The table below gives the band gaps of 12 crystals that contain fluorine, which I calculated with PBE in FLEUR. The mean atomic mass is not a calculated result but follows directly from the formula.

\begin{tabular}{lrrr}
\hline
crystal & structure & band gap (eV) & mean atomic mass (u) \\
\hline
LiF & wurtzite & 7.6 & 13.0 \\
CaF2 & Pnma & 7.4 & 26.0 \\
CsCaF3 & cubic perovskite & 6.9 & 46.0 \\
CaF2 & rutile & 6.8 & 26.0 \\
CaF2 & Pmc2\_1 & 6.3 & 26.0 \\
Cs2RbF3 & I4/mmm & 5.2 & 68.0 \\
Na4Cl3F & Pm-3m & 5.0 & 27.2 \\
ZnF2 & fluorite & 3.3 & 34.5 \\
LuTaN2F2 & P-4m2 & 2.3 & 70.3 \\
MgHgF4 & Cmmm & 2.1 & 50.1 \\
Cs3TeF & Pm-3m & 2.1 & 109.1 \\
La4Sb2BrClF4 & Pmm2 & 0.2 & 82.5 \\
\hline
\end{tabular}

Where the mean atomic mass is higher, the band gap tends to be smaller. CsCaF3 and CaF2 (Pmc2_1) go against this: CsCaF3 has the higher mean atomic mass of the two (46.0 u against 26.0 u), yet its band gap is larger (6.9 eV against 6.3 eV). Among the 4 entries that contain calcium, the band gap averages 6.8 eV. The remaining crystals average 3.5 eV. At the top end of band gap is LiF with 7.6 eV. At the bottom end is La4Sb2BrClF4 with 0.2 eV.